### Computed work function and surface energy of films that contain copper

Calculations with Quantum ESPRESSO 7.5 at the PBE level supply the work function and surface energy of the 9 films that contain copper assembled in the table.

| crystal | crystal structure | film | work function (eV) | surface energy (J/m²) |
|---|---|---|---|---|
| TlCu2Te2(101) | I4/mmm | 3.9 Å | 4.91 | 0.19 |
| In8CuAu(010) | C222 | 18.3 Å | 3.89 | 0.36 |
| CuF2(001) | P2_1/c | 9.4 Å | 7.24 | 0.53 |
| InCuAu(001) | Cmcm | 4.5 Å | 4.42 | 0.74 |
| MgCuSn(110) | half-Heusler | 6.6 Å | 4.15 | 0.86 |
| GaCu3(0001) | P6_3/mmc | 4.3 Å | 4.53 | 1.02 |
| MgCu2O3(010) | Pmmn | 19.0 Å | 5.44 | 1.20 |
| Cu2Rh(001) | I4/mmm | 16.4 Å | 4.55 | 1.58 |
| ZnCu4(110) | I4/m | 4.1 Å | 4.23 | 1.59 |

The largest work function in the set belongs to CuF2(001) (7.24 eV), and the smallest to In8CuAu(010) (3.89 eV). The work functions do not follow the surface energies in any recognisable way across these crystals.